For 7 crystals of space group R-3m, the table gives the mean nearest-neighbour distance, band gap and density. The values come from calculations with LDA+U, carried out in VASP.

| crystal | mean nearest-neighbour distance (Å) | band gap (eV) | density (g/cm³) |
|---|---|---|---|
| GaCuS2 | 2.1740 | 0.6 | 4.446 |
| MgGeO2 | 2.1663 | 0.9 | 4.907 |
| AlCuS2 | 2.1692 | 1.5 | 3.598 |
| MnO | 2.1839 | 1.9 | 5.657 |
| NiO | 2.0248 | 2.8 | 7.470 |
| K2SrC2O6 | 1.6669 | 3.8 | 3.083 |
| CaMgO2 | 2.1926 | 4.2 | 3.625 |

Among these crystals, CaMgO2 reaches the largest mean nearest-neighbour distance. The crystal with the smallest mean nearest-neighbour distance is K2SrC2O6. The mean nearest-neighbour distance does not follow the density in any evident way.